Below are 11 sheets that contain cadmium with their band gap and mean nearest-neighbour distance, as calculated using GPAW with PBE.

```
crystal,band gap (eV),mean nearest-neighbour distance (Å)
Cd2AsBr,0.00,2.6631
CdSiTe2Se,0.00,2.7807
Cd3GeTeSe2S,0.00,2.7223
Cd2BiI,0.00,2.9257
Cd2SeS,0.32,2.7045
CdPt3Se4,0.40,2.4865
CdPbO2,1.49,2.2502
TiCdBr3Cl3,1.71,2.4633
CdIBr,2.56,2.9060
Cd2SnBr6,2.61,2.8376
CdSnCl6,2.99,2.5026
```

Splitting the table, the 4 crystals that contain selenium average 0.18 eV in band gap, while the remaining ones average 1.62 eV. Sorting by band gap does not bring the mean nearest-neighbour distances into any recognisable pattern.